Calculated values of density, minimum optical phonon frequency, mean nearest-neighbour distance and maximum zone-centre phonon frequency without LO shift are given for 9 crystals that contain yttrium. The calculations used vdW-DF-cx in SIESTA 5.4.2.

| crystal | density (g/cm³) | min. optical phonon at Γ (cm⁻¹) | mean nearest-neighbour distance (Å) | max. phonon at Γ, no LO shift (cm⁻¹) |
|---|---|---|---|---|
| YAlO3 (P3m1) | 4.6 | 150 | 1.992 | 698 |
| LaYO3 (P3m1) | 6.2 | 123 | 2.318 | 496 |
| YIn3 (Cu3Au type) | 7.4 | 96 | 3.244 | 168 |
| LiYAgP2 (Pmmm) | 5.1 | 71 | 2.541 | 457 |
| YPb3 (Cu3Au type) | 10.4 | 66 | 3.421 | 125 |
| YBr (P-3m1) | 4.7 | 38 | 2.898 | 229 |
| YI (P-3m1) | 5.2 | 36 | 3.101 | 205 |
| YPbPTe (P4/mmm) | 6.7 | -52 | 3.036 | 177 |
| Y2ScAlN4 (Cmmm) | 5.1 | -206 | 2.241 | 665 |

The minimum optical phonon frequency of YAlO3 is the highest in the table, at 150 cm⁻¹, and that of Y2ScAlN4 the lowest, at -206 cm⁻¹. The data show no evident relation between the maximum zone-centre phonon frequency without LO shift and the minimum optical phonon frequency. The table gives phonon frequencies. Imaginary frequencies appear as negative values and show that the structure is not stable in this form.